**A look at band gap and density across crystals that contain oxygen**

Below you'll find the band gap and density of 11 crystals that contain oxygen. Everything was calculated in VASP at the r2SCAN level. The mean atomic mass follows directly from the chemical formula, so no calculation was needed for it.

```
crystal             band gap (eV)  mean atomic mass (u)  density (g/cm³)
TaO (rock salt)             0.000                 98.47             14.6
In2CoAg3O6 (C2/m)           1.054                 59.01              7.3
CsRbSb2O6 (Fm-3m)           0.000                 55.79              6.8
HfSn3O8 (P-4m2)             2.064                 55.22              8.2
Ba2LaCu3O7 (Pmmm)           0.000                 55.09              6.6
LaCrO3 (Pnma)               1.659                 47.78              6.7
RbNbO3 (P4mm)               2.078                 45.27              4.6
K3TaNb2O9 (Cm)              2.348                 41.87              5.3
Ta3NbAl4O16 (Immm)          2.150                 41.65              6.7
YAlO3 (P3m1)                3.506                 32.78              4.5
ZrSiO4 (P4/nbm)             3.830                 30.55              5.2
```

Crystals with a higher mean atomic mass mostly have a smaller band gap. It doesn't hold for In2CoAg3O6 compared with Ba2LaCu3O7. Its mean atomic mass is higher (59.01 u against 55.09 u), yet its band gap, at 1.054 eV, is larger than that of Ba2LaCu3O7, at 0.000 eV. If you only looked at mean atomic mass, you'd call CsRbSb2O6 (55.79 u) and HfSn3O8 (55.22 u) alike. Their band gap of 0.000 eV and 2.064 eV says otherwise.